Crystals that contain sulfur: computed effective electron mass and effective hole mass

The table lists the effective electron mass and effective hole mass of 9 crystals that contain sulfur, which we calculate with rSCAN in VASP.

| crystal | structure | electron mass (mₑ) | hole mass (mₑ) |
|---|---|---|---|
| ZrSnSe2S2 | P-4 | 0.650 | 1.52 |
| MgCd2Te2S | I-4m2 | 0.158 | 0.34 |
| MgZnSeS | P3m1 | 0.206 | 0.45 |
| BeCd2Te2S | I-4m2 | 0.162 | 0.29 |
| Cd5Se4S | R3m | 0.099 | 0.25 |
| AlGa2InS6 | R3 | 0.146 | 0.64 |
| CaZnSeS | P3m1 | 0.219 | 0.55 |
| Ag6BiPS6 | R3 | 0.432 | 0.64 |
| Ag6AsPS6 | R3 | 0.477 | 0.57 |

The effective hole mass spans from 0.25 mₑ for Cd5Se4S to 1.52 mₑ for ZrSnSe2S2. The table shows a tendency for the effective hole mass to increase with the effective electron mass. A case that does not fit is the comparison of MgZnSeS (effective electron mass 0.206 mₑ, effective hole mass 0.45 mₑ) with AlGa2InS6 (effective electron mass 0.146 mₑ, effective hole mass 0.64 mₑ), where the larger effective electron mass is accompanied by a smaller effective hole mass. We do not establish here that all of these crystals can be made. Some of them exist only on paper.